## Point defects in crystals that contain tellurium: change in volume per atom and distance to the site's neighbours

Listed here are 10 point defects in crystals that contain tellurium together with their change in volume per atom and distance to the site's neighbours, each obtained from a rev-vdW-DF2 calculation in VASP 6.6.1.

\begin{tabular}{lrrrr}
\hline
crystal & crystal structure & defect & change in volume (\%) & mean distance to neighbours (Å) \\
\hline
TaWTe2Se2 & P3m1 & 12.5\% N, +2\% biaxial strain in the (0001) plane & -0.4 & 2.0152 \\
W2TeSe2S & P3m1 & 25\% P & -1.8 & 2.4042 \\
WMoTe3S & P3m1 & In-doped, cell of 24 atoms & 3.5 & 2.7871 \\
NbWTe2Se2 & P-6m2 & 25\% Ta & 1.0 & 2.7912 \\
GeSb2Te4 & R3m & 25\% Mg & -0.2 & 2.8525 \\
PtTeSe & P3m1 & Sb-doped, cell of 27 atoms & 2.5 & 2.8566 \\
Ge2Sb2Te5 & P-3m1 & 25\% Hf & -1.7 & 2.9415 \\
BiSbTe2Se & Cm & Cd-doped, cell of 30 atoms & -1.6 & 3.0387 \\
HfTe2 & CdI2 type & La-doped, cell of 27 atoms & 4.1 & 3.1106 \\
SnSb2Te4 & R-3m & Br-doped, cell of 28 atoms & 0.4 & 3.2248 \\
\hline
\end{tabular}

No clear connection between the change in volume per atom and the distance to the site's neighbours can be seen among these crystals. Averaged over the 4 crystals that contain antimony, the change in volume per atom is −0.8 %, compared with 1.5 % for the rest. The change in volume per atom is largest for La-doped HfTe2 and smallest for W2TeSe2S with 25% P, with values of 4.1 % and −1.8 %.